The volumes per atom of crystals that contain zinc, as calculated

For 9 crystals that contain zinc, I calculated the volumes per atom with SevenNet-l3i5 in SevenNet 0.13.0, and the results are in the table below. As for the mean atomic mass, that is taken from the formula rather than calculated.

```
crystal       structure  volume per atom (Å³)  mean atomic mass (u)
MgZnNi             Imma                14.591                 49.46
ZnGeSbP      I2_12_12_1                24.493                 72.69
MgZn3O4            Cmmm                10.065                 35.56
Mg5ZnAl2           Amm2                19.866                 30.11
ZnSnN2             P3m1                14.117                 53.03
Zn6AlGa3O12          Pm                11.418                 37.29
MgZnO2               Cm                12.329                 30.42
Zn4Hg2TeSe5        P3m1                26.820                 98.76
MgZn4Se5            R3m                24.290                 68.07
```

On the whole, the volume per atom rises with the mean atomic mass in this table. Against this, Zn6AlGa3O12 has a higher mean atomic mass than Mg5ZnAl2 (37.29 u against 30.11 u), while its volume per atom is smaller: 11.418 Å³ against 19.866 Å³. On average, the volume per atom is 11.271 Å³ for the 3 crystals that contain oxygen and 20.696 Å³ for the others. Looking at volume per atom, Zn4Hg2TeSe5 comes out highest at 26.820 Å³ and MgZn3O4 lowest at 10.065 Å³.